Calculated reflectance at 589 nm, minimum direct gap and refractive index at 193 nm of crystals that contain magnesium

We calculate the reflectance at 589 nm, minimum direct gap and refractive index at 193 nm of 8 crystals that contain magnesium with TASK, using VASP 6.6.1, and collect the results in the table below. You start from structures that were already relaxed with HSE06.

| crystal | structure | reflectance at 589 nm (%) | minimum direct gap (eV) | refractive index at 193 nm |
|---|---|---|---|---|
| MgSiO3 | R-3 | 5 | 9.0 | 1.700 |
| MgSiO3 | Cmcm | 6 | 7.6 | 1.764 |
| Mg5ZnO6 | P-6m2 | 5 | 4.7 | 1.727 |
| Mg5CdO6 | P-6m2 | 6 | 3.2 | 1.740 |
| MgSiAs2 | I-42d | 24 | 2.1 | 1.895 |
| Mg3BN3 | P4/mmm | 12 | 1.7 | 2.205 |
| Mg4ZnHgAs4 | P3m1 | 33 | 1.1 | 1.772 |
| Mg5HgO6 | P-6m2 | 6 | 0.7 | 1.794 |

The minimum direct gap ranges from 0.7 eV for Mg5HgO6 up to 9.0 eV for MgSiO3 (R-3). Sort the table by refractive index at 193 nm, and the minimum direct gap mostly decreases along it. MgSiAs2 does not fit this tendency: its refractive index at 193 nm is higher than that of Mg4ZnHgAs4 (1.895 against 1.772), yet its minimum direct gap is larger, 2.1 eV against 1.1 eV. Split the table into the 3 crystals that contain silicon and the rest. The mean minimum direct gap is 6.2 eV in the first group and 2.3 eV in the second.